Crystals that contain hafnium: Poisson's ratio, bulk modulus and Young's modulus

For 14 crystals that contain hafnium, the Poisson's ratio, bulk modulus and Young's modulus were calculated with PET-OMat-S, using UPET, and are given below.

```
crystal,Poisson's ratio,bulk modulus (GPa),Young's modulus (GPa)
HfV (WC type),0.465,110.68,23
Hf2TiVMo8 (P-4m2),0.369,198.82,156
HfTaC2 (P-4m2),0.354,187.32,164
HfNbRu4Si4 (P4/mmm),0.361,196.63,164
HfSi5N8 (I-4),0.370,219.98,171
HfCoBi (half-Heusler),0.258,119.07,173
HfAlC2 (P-6m2),0.323,165.66,176
Sr2HfCrO6 (P4/mmm),0.254,157.26,232
ZrHfNb2N4 (Cmmm),0.317,263.54,290
HfTi3AlN3 (P-6m2),0.218,184.85,312
Zr5HfN6 (Pmmm),0.271,239.48,330
ZrHf5N6 (P2/m),0.272,250.40,343
Hf3VB4 (Pm),0.184,197.94,375
HfTaB4 (Immm),0.169,268.23,533
```

Where the Poisson's ratio was higher, the Young's modulus was usually lower. ZrHfNb2N4 and HfCoBi went against this. With a Poisson's ratio of 0.317, ZrHfNb2N4 exceeded HfCoBi, at 0.258, yet the Young's modulus of ZrHfNb2N4 was 290 GPa and thus higher than the 173 GPa of HfCoBi. The values for ZrHf5N6 and Sr2HfCrO6 did not follow the tendency either. The Poisson's ratio was 0.272 for ZrHf5N6 and 0.254 for Sr2HfCrO6, so it was higher for ZrHf5N6, and yet the Young's modulus of ZrHf5N6, at 343 GPa, was higher than the 232 GPa of Sr2HfCrO6. No crystal in the table had a Young's modulus above that of HfTaB4, which was 533 GPa, or below that of HfV, which was 23 GPa.